For 9 crystals of space group R3m that contain phosphorus, lattice parameter c, Fermi velocity and formation energy were computed with LDA, using CP2K, and are collected below.

| crystal | c (Å) | mean Fermi velocity (×10⁵ m/s) | formation energy (eV/atom) |
|---|---|---|---|
| SiSnAsP | 26.76 | 10.713 | 0.109 |
| MgSiAsP | 20.04 | 3.406 | -0.097 |
| AlTlPN | 24.97 | 5.845 | -0.313 |
| MgCuPI | 20.42 | 3.259 | -0.432 |
| MgCuPBr | 19.89 | 5.740 | -0.589 |
| MgCuPCl | 19.34 | 6.512 | -0.672 |
| KTiPI | 23.30 | 1.134 | -0.918 |
| KTiPBr | 22.39 | 1.009 | -1.066 |
| KTiPCl | 21.67 | 1.191 | -1.137 |

Crystals with a higher formation energy tend to have a higher Fermi velocity as well, though not in every case. An exception is MgSiAsP against MgCuPCl. Its formation energy is higher (-0.097 eV/atom against -0.672 eV/atom), yet its Fermi velocity is lower (3.406 ×10⁵ m/s against 6.512 ×10⁵ m/s). Replacing one element by the next one down its group lowers the Fermi velocity every time: MgCuPCl 6.512 ×10⁵ m/s, MgCuPBr 5.740 ×10⁵ m/s, MgCuPI 3.259 ×10⁵ m/s. Those that contain potassium, 3 in number, average a Fermi velocity of 1.111 ×10⁵ m/s. For the other crystals the mean is 5.912 ×10⁵ m/s. At the top of the range sits SiSnAsP, with a Fermi velocity of 10.713 ×10⁵ m/s. KTiPBr is at the bottom with 1.009 ×10⁵ m/s.